# Calculated volume per atom, elastic constant C13, Poisson's ratio and Debye temperature of crystals of space group R3m

For 15 crystals of space group R3m, the volume per atom, elastic constant C13, Poisson's ratio and Debye temperature are given in the following table. The values were obtained from calculations with MACE-MPA-0 in MACE.

| crystal | volume per atom (Å³) | C13 (GPa) | Poisson's ratio | elastic Debye temperature (K) |
|---|---|---|---|---|
| NbSi6C7 | 11.139 | 90.9 | 0.24 | 874 |
| Ta2NbCo9 | 12.188 | 144.8 | 0.31 | 436 |
| Ni2MoSi3 | 13.886 | 154.3 | 0.37 | 399 |
| HfVSiC | 13.723 | 95.1 | 0.31 | 373 |
| HfTiC | 14.729 | 75.5 | 0.31 | 360 |
| TiBiO3 | 13.120 | 74.3 | 0.31 | 349 |
| Mg3Cu4O7 | 11.942 | 84.9 | 0.41 | 347 |
| AlCu2Ag | 14.476 | 66.0 | 0.34 | 301 |
| Zr3Sn2Pb5O15 | 14.960 | 65.6 | 0.35 | 300 |
| InBSbN | 18.064 | 42.0 | 0.34 | 244 |
| MgSnSeC | 22.019 | 25.3 | 0.36 | 232 |
| In4SbAsP2 | 29.579 | 34.2 | 0.33 | 218 |
| InTlP2 | 27.272 | 45.3 | 0.35 | 210 |
| In4CdAs4Se | 29.851 | 31.5 | 0.33 | 203 |
| MnCrTe2 | 31.866 | 26.8 | 0.38 | 153 |

The lowest elastic constant C13 in this set, 25.3 GPa, belongs to MgSnSeC, and the highest elastic constant C13, 154.3 GPa, belongs to Ni2MoSi3. It can be seen that Debye temperature and elastic constant C13 mostly rise together: the crystals with a higher Debye temperature usually have a higher elastic constant C13. An exception to this tendency is formed by NbSi6C7 and Ni2MoSi3. The Debye temperature of NbSi6C7 is higher (874 K against 399 K), yet its elastic constant C13 (90.9 GPa) is lower than that of Ni2MoSi3 (154.3 GPa). The table can be split into the 3 crystals that contain silicon and the rest. The mean elastic constant C13 is 113.4 GPa for the first group and 59.7 GPa for the second.